**Density, formation energy and volume per atom for a set of crystals of space group Pm**

Below are 9 crystals of space group Pm with their density, formation energy and volume per atom. The values come from calculations with PET-OMat-S, run in UPET 0.3.1. Note on the mean atomic mass: it is taken from the formula. It was not calculated.

| crystal | mean atomic mass (u) | density (g/cm³) | formation energy (eV/atom) | volume per atom (Å³) |
|---|---|---|---|---|
| GaIn3Sb2AsP | 95.45 | 5.20 | -0.17 | 30.47 |
| Ni3Pd3Sn2 | 91.59 | 10.29 | -0.29 | 14.78 |
| Pd3PtSi2Ge2 | 89.47 | 9.33 | -0.50 | 15.92 |
| GaInSbP | 84.32 | 4.98 | -0.16 | 28.11 |
| Al2GaInSbAs3 | 73.13 | 4.56 | -0.27 | 26.63 |
| TaSi5Ge3C3 | 47.94 | 5.33 | 0.31 | 14.95 |
| Zr3Si2GeN8 | 36.75 | 4.29 | -1.00 | 14.21 |
| Si8GeSnC6 | 30.51 | 3.91 | 0.19 | 12.95 |
| Si3C3N8 | 16.60 | 3.27 | -0.03 | 8.44 |

The density is highest for Ni3Pd3Sn2 (10.29 g/cm³) and lowest for Si3C3N8 (3.27 g/cm³). Crystals with a higher density mostly have a higher mean atomic mass. One exception is Pd3PtSi2Ge2. It has a higher density than GaIn3Sb2AsP (9.33 g/cm³ against 5.20 g/cm³), but a lower mean atomic mass (89.47 u against 95.45 u). GaIn3Sb2AsP has heavier atoms, yet it is less dense than Pd3PtSi2Ge2. The reason is that its atoms take up more room. The volume per atom is 30.47 Å³ for GaIn3Sb2AsP and 15.92 Å³ for Pd3PtSi2Ge2. Some of these crystals exist only on paper. Calculations of this kind do not show which ones can be made.